For 8 crystals that contain silver we have calculated the formation energies with PBE, using SIESTA 5.4.2, and the results are collected in the following table. Unlike the other columns, the mean atomic mass is not calculated but follows from the formula alone.

| crystal | formation energy (eV/atom) | mean atomic mass (u) |
|---|---|---|
| Cu2Ag3PdSn2 (Pm) | -0.046 | 99.32 |
| NaAgO (P4/nmm) | -0.568 | 48.95 |
| AgPb3 (Cu3Au type) | 0.102 | 182.37 |
| AgAu2 (I4/mcm) | 0.189 | 167.27 |
| BaLaAg10 (Pmmm) | -0.058 | 112.91 |
| LiTi4CuAg2 (P4mm) | -0.042 | 59.71 |
| AlAg (P3m1) | -0.033 | 67.43 |
| Ag2Au2Pt (P2/m) | -0.038 | 160.95 |

The highest formation energy in the table belongs to AgAu2 (0.189 eV/atom), the lowest to NaAgO (-0.568 eV/atom). On the whole, the formation energy is higher where the mean atomic mass is higher. This is a tendency, not a strict law. BaLaAg10 is an exception: its mean atomic mass is higher than that of LiTi4CuAg2 (112.91 u against 59.71 u), yet its formation energy is lower, -0.058 eV/atom against -0.042 eV/atom.